**Films that contain antimony, calculated ionisation energy and electron affinity**

The table below lists the ionisation energy and electron affinity of 7 films that contain antimony, calculated at the PBEsol level with CP2K. All structures were first relaxed at the PBE level.

```
crystal	crystal structure	film	ionisation energy (eV)	electron affinity (eV)
PbSbClO2(100)	Cmcm	11.4 Å	6.3	4.6
Ga3SbAsP(010)	Cm	6.2 Å	5.0	4.8
AlGa2Sb2As(100)	Imm2	4.3 Å	4.9	4.2
In3SbAsN(11-20)	P3m1	8.3 Å	4.8	4.5
AlGa4Sb5(11-20)	R3m	8.8 Å	4.6	4.0
AlIn4Sb3N2(11-20)	R3m	6.2 Å	4.6	4.6
La2AgIrSb2(11-20)	R3m	4.7 Å	3.4	2.8
```

The largest electron affinity belongs to Ga3SbAsP(010) (4.8 eV) and the smallest to La2AgIrSb2(11-20) (2.8 eV). A larger electron affinity tends to go with a higher ionisation energy, although not in every case. This does not hold for every pair. AlIn4Sb3N2(11-20) has the larger electron affinity (4.6 eV against 4.2 eV for AlGa2Sb2As(100)), yet its ionisation energy is lower: 4.6 eV against 4.9 eV.